## Computed distance to the site's neighbours and change in volume per atom of germanium-doped crystals that contain molybdenum

Using the unnamed code with r2SCAN, we computed the distance to the site's neighbours and change in volume per atom of 7 germanium-doped crystals that contain molybdenum. The results are listed in the table.

```
crystal     crystal structure                      defect  mean distance to neighbours (Å)  change in volume (%)
TiNb2MoSi8               C222  Ge-doped, cell of 24 atoms                           2.8523                 0.795
TiAl10Mo                  R-3  Ge-doped, cell of 48 atoms                           2.8129                −0.026
Al5Mo                  P6_322  Ge-doped, cell of 36 atoms                           2.7805                 0.018
MoSi2                  I4/mmm  Ge-doped, cell of 27 atoms                           2.6402                 0.695
Mo5Si3                 I4/mcm  Ge-doped, cell of 48 atoms                           2.5940                 0.363
MoBi6O12                  R-3  Ge-doped, cell of 57 atoms                           2.4424                −0.298
CoNi3MoSi7                R3m  Ge-doped, cell of 36 atoms                           2.3832                 0.759
```

Of all the crystals in the table, Ge-doped TiNb2MoSi8 had the largest distance to the site's neighbours (2.8523 Å), and Ge-doped CoNi3MoSi7 had the smallest distance to the site's neighbours (2.3832 Å). Sorting the crystals by change in volume per atom did not bring them into any recognisable order of distance to the site's neighbours.